## Films with (110) faces that contain selenium: surface energy, mean nearest-neighbour distance and band gap

The table lists the surface energy, mean nearest-neighbour distance and band gap of 7 films with (110) faces that contain selenium, calculated with HSE06 in the unnamed plane-wave code.

| crystal | crystal structure | film | surface energy (J/m²) | mean nearest-neighbour distance (Å) | band gap (eV) |
|---|---|---|---|---|---|
| Bi2SeO6(110) | Ccce | 10.7 Å | 0.1 | 1.873 | 4.1 |
| CdSn4Se5(110) | I4/m | 13.2 Å | 0.1 | 2.723 | 0.9 |
| CuBSe2(110) | I-42d | 7.4 Å | 0.2 | 2.103 | 2.2 |
| Pb7Se2S5(110) | C2/m | 8.2 Å | 0.3 | 2.734 | 1.7 |
| Cd2SeS(110) | I-42d | 8.4 Å | 0.3 | 2.521 | 2.4 |
| HfCu2Se3(110) | C2/m | 7.5 Å | 0.4 | 2.393 | 2.1 |
| La2SeNF(110) | C2/m | 15.1 Å | 0.8 | 2.452 | 3.0 |

With some exceptions, the crystals with larger band gaps are those with smaller mean nearest-neighbour distances. Compare Cd2SeS(110) (band gap 2.4 eV, mean nearest-neighbour distance 2.521 Å) with HfCu2Se3(110) (band gap 2.1 eV, mean nearest-neighbour distance 2.393 Å). The band gap is larger for Cd2SeS(110), but the mean nearest-neighbour distance is larger, contrary to the tendency. Of the crystals listed, Bi2SeO6(110) has the largest band gap, 4.1 eV, and CdSn4Se5(110) has the smallest, 0.9 eV.